**Calculated change in volume per atom, maximum atomic spin moment, distance to the site's neighbours and maximum gap near the Fermi level for point defects in crystals that contain nitrogen**

For this comparison I took 10 point defects in crystals that contain nitrogen and calculated their change in volume per atom, maximum atomic spin moment, distance to the site's neighbours and maximum gap near the Fermi level with PBE, using VASP.

```
crystal	crystal structure	defect	change in volume (%)	max. spin moment of an atom (μB)	mean distance to neighbours (Å)	max. gap near the Fermi level (eV)
Li4IN	R-3m	25% Ni	-2.860	0.732	1.8081	0.8
Si3N4	P6_3/m	C-doped, cell of 42 atoms	0.956	0.358	1.8181	2.7
GaAlN2	Pmc2_1	Fe-doped, cell of 32 atoms	0.094	3.752	1.9809	1.1
Mg2SiSnN4	C2	Al-doped, cell of 32 atoms	-1.997	0.133	1.9151	2.2
V3Sb3N8	R3	C-doped, cell of 28 atoms	0.914	0.245	2.0059	0.4
Si2GeN4	I-42d	12.5% In	4.842	0.126	2.0877	2.5
Ge2SiN4	I-42d	O-doped, cell of 28 atoms	1.807	0.294	1.9606	1.1
AlGaIn2N4	I-4	Cd-doped, cell of 32 atoms	2.405	0.134	2.2250	0.7
YScAl4N6	Cm	C-doped, cell of 36 atoms	0.871	0.320	2.0396	1.7
Al5GaN6	P31m	Mg-doped, cell of 36 atoms	1.333	0.123	2.0478	3.5
```

The change in volume per atom and the distance to the site's neighbours largely move in step: the larger the one, the larger the other, as a rule. C-doped Si3N4 and Fe-doped GaAlN2 break the pattern. With 0.956 %, C-doped Si3N4 has the larger change in volume per atom (against 0.094 % for Fe-doped GaAlN2), while its distance to the site's neighbours of 1.8181 Å is smaller than the 1.9809 Å of Fe-doped GaAlN2. Si2GeN4 with 12.5% In has the largest change in volume per atom here (4.842 %), while Li4IN with 25% Ni sits at the other end with -2.860 %.